**Table of elastic constant C11, volume per atom, bulk modulus and elastic constant C44 for crystals of three elements**

For 18 crystals of three elements, elastic constant C11, volume per atom, bulk modulus and elastic constant C44 were computed with PBEsol, using VASP 6.6.1, and are collected below.

| crystal | C11 (GPa) | volume per atom (Å³) | bulk modulus (GPa) | C44 (GPa) |
|---|---|---|---|---|
| LiS3I (P6_3) | 14.9 | 33.33 | 8.0 | 1 |
| GeSnSe4 (I-4) | 28.0 | 28.57 | 15.6 | 17 |
| Na3LiCl4 (P-43m) | 21.8 | 26.82 | 19.5 | 6 |
| RbTcO4 (I4_1/a) | 31.4 | 18.49 | 20.1 | 11 |
| MgZnTe2 (P-4m2) | 69.7 | 30.62 | 42.7 | 20 |
| Cd2TeSe (P3m1) | 65.9 | 31.17 | 45.9 | 12 |
| LiHgAs (half-Heusler) | 79.2 | 20.55 | 52.7 | 30 |
| Cu3SbTe4 (P-43m) | 79.5 | 23.86 | 53.0 | 23 |
| Al4GaSb5 (I-4) | 86.6 | 29.19 | 53.5 | 37 |
| Zn3CdS4 (P3m1) | 108.4 | 20.55 | 72.4 | 23 |
| AlGa3Se6 (R3) | 122.4 | 21.07 | 75.4 | 17 |
| Zr2GaSb3 (P-4m2) | 178.3 | 21.91 | 101.5 | 67 |
| TlAgO2 (R-3m) | 122.2 | 16.14 | 102.5 | 7 |
| Al3InNi4 (Im-3m) | 204.5 | 12.61 | 164.0 | 111 |
| Y3AlN4 (Pm-3m) | 345.5 | 13.24 | 174.2 | 128 |
| TiMoN (I4_1md) | 459.3 | 11.80 | 200.1 | 92 |
| Sc3AlN4 (Pm-3m) | 420.0 | 10.61 | 217.9 | 182 |
| Ta3SiC4 (P-43m) | 290.2 | 13.02 | 220.1 | 83 |

Range of bulk modulus: from 8.0 GPa for LiS3I up to 220.1 GPa for Ta3SiC4. There is a general tendency for a higher elastic constant C11 to come with a higher bulk modulus. An exception is TiMoN against Ta3SiC4. Its elastic constant C11 is higher (459.3 GPa against 290.2 GPa), yet its bulk modulus is lower (200.1 GPa against 220.1 GPa). Those that contain nitrogen, 3 in number, average a bulk modulus of 197.4 GPa. For the other crystals the mean is 69.8 GPa.